## Crystals of space group P3m1: maximum atomic spin moments

For 6 crystals of space group P3m1 I calculated the maximum atomic spin moments with LAK, using VASP 6.6.1, and collected the results in the table below. The crystal structures were relaxed beforehand with rev-vdW-DF2, not with the method used for these values. The mean atomic mass is listed for reference. It is fixed by the composition, not computed.

| crystal | max. spin moment of an atom (μB) | mean atomic mass (u) |
|---|---|---|
| Ti2VSe4S2 | 1.35 | 58.5 |
| V3WTe6Se2 | 1.39 | 105.0 |
| MgTiGe2Te5 | 0.37 | 95.0 |
| Zr2HfVS8 | 1.36 | 55.7 |
| Re2Te3Se | 1.25 | 139.0 |
| Zr2HfVTe8 | 1.73 | 119.4 |

Sorting by mean atomic mass doesn't put the maximum atomic spin moment values in any recognisable order for this table. The maximum atomic spin moment ranges from 0.37 μB for MgTiGe2Te5 up to 1.73 μB for Zr2HfVTe8.